## Minimum direct gap and effective hole mass of crystals of space group R3m

The table lists the minimum direct gap and effective hole mass of 12 crystals of space group R3m. All values were calculated with PBEsol in SIESTA 5.4.2. Relaxation of the structures was done earlier, using r2SCAN.

| crystal | minimum direct gap (eV) | hole mass (mₑ) |
|---|---|---|
| Na2Ti3Cl8 | 0.423 | 4.82 |
| Na2Zr3Cl8 | 0.469 | 2.45 |
| ScBiO3 | 1.413 | 2.43 |
| Na2Hf3Cl8 | 0.423 | 1.75 |
| LuScO3 | 3.312 | 0.89 |
| Sc2In2BN5 | 1.333 | 0.69 |
| ScInO3 | 2.128 | 0.66 |
| ScGaO3 | 2.008 | 0.64 |
| Zn7Se3S4 | 1.604 | 0.37 |
| ZnCd4Se2S3 | 0.625 | 0.26 |
| AlGa3TlP5 | 0.609 | 0.22 |
| Zn4HgTe5 | 0.504 | 0.17 |

Sorted by minimum direct gap, the crystals show no orderly pattern in their effective hole masses. In the series Na2Ti3Cl8 4.82 mₑ, Na2Zr3Cl8 2.45 mₑ, Na2Hf3Cl8 1.75 mₑ, only one element changes, moving down its group, and the effective hole mass decreases every time.